All 11 point defects in crystals that contain rhodium in the table were run through VASP with PBEsol to obtain their density of states near the Fermi level, maximum shift of a host atom and defect formation energy.

| crystal | crystal structure | defect | DOS within 0.4 eV of the Fermi level (states/eV per atom) | max. shift of a host atom (Å) | defect formation energy (eV) |
|---|---|---|---|---|---|
| RhO2 | P4_2/mnm | H interstitial, cell of 25 atoms | 0.5 | 0.328 | −0.7 |
| Rh2Bi | antifluorite | Rh interstitial, cell of 25 atoms | 0.5 | 0.039 | −0.1 |
| YRh2 | cubic Laves | H interstitial, cell of 25 atoms | 0.7 | 0.080 | 0.1 |
| PtRh | R-3m | Pt vacancy, cell of 31 atoms | 1.5 | 0.083 | 1.5 |
| Al3NiRh2 | P-3m1 | Rh vacancy, cell of 35 atoms | 0.5 | 0.097 | 1.7 |
| Rh2P | antifluorite | Rh vacancy, cell of 23 atoms | 0.4 | 0.078 | 1.8 |
| RhIr3 | I4/mmm | Rh vacancy, cell of 31 atoms | 1.0 | 0.025 | 1.9 |
| CuRh2Se4 | spinel | Se interstitial, cell of 29 atoms | 0.4 | 1.316 | 2.1 |
| Al2RhIr | P4/mmm | Al-on-Rh antisite, cell of 32 atoms | 0.3 | 0.057 | 2.7 |
| NdRh2Si2 | I4/mmm | Nd-on-Rh antisite, cell of 25 atoms | 0.4 | 0.298 | 3.9 |
| Rh | fcc | He interstitial, cell of 28 atoms | 1.3 | 0.122 | 5.2 |

The Se interstitial in CuRh2Se4 has the largest maximum shift of a host atom of the set, 1.316 Å, while the smallest maximum shift of a host atom is that of the Rh vacancy in RhIr3, 0.025 Å. No clear relation between maximum shift of a host atom and defect formation energy shows up in this table. Defect energies are for neutral defects, with atoms exchanged with the pure elements.